The band gaps of 8 crystals that contain selenium were calculated with PBE, using Elk 10.4.9, and are collected in the table. The calculations used structures previously relaxed with PBEsol. The mean atomic mass requires no calculation, since it is fixed by the chemical formula.

```json
[
  {"crystal": "InSe (I4/mcm)", "band gap (eV)": 0.000, "mean atomic mass (u)": 96.90},
  {"crystal": "Pb3Se2S (P-3m1)", "band gap (eV)": 0.255, "mean atomic mass (u)": 135.27},
  {"crystal": "Zn2TeSe (P3m1)", "band gap (eV)": 0.550, "mean atomic mass (u)": 84.33},
  {"crystal": "Cd2SeS (P4/mmm)", "band gap (eV)": 0.000, "mean atomic mass (u)": 83.96},
  {"crystal": "Zn3HgTe2Se2 (Pmm2)", "band gap (eV)": 0.344, "mean atomic mass (u)": 101.23},
  {"crystal": "Pb2TeSe (P3m1)", "band gap (eV)": 0.896, "mean atomic mass (u)": 155.24},
  {"crystal": "Ni2SeS (R-3m)", "band gap (eV)": 0.000, "mean atomic mass (u)": 57.10},
  {"crystal": "RbAu3Se2 (P-3m1)", "band gap (eV)": 1.190, "mean atomic mass (u)": 139.05}
]
```

For the 3 crystals that contain sulfur, the band gap averages 0.085 eV. The other crystals average 0.596 eV. For the majority of entries, a larger band gap is accompanied by a higher mean atomic mass. Comparing Zn2TeSe with Pb3Se2S gives a counterexample. The band gap of Zn2TeSe (0.550 eV) exceeds that of Pb3Se2S (0.255 eV), while the mean atomic mass of Zn2TeSe (84.33 u) is lower than that of Pb3Se2S (135.27 u).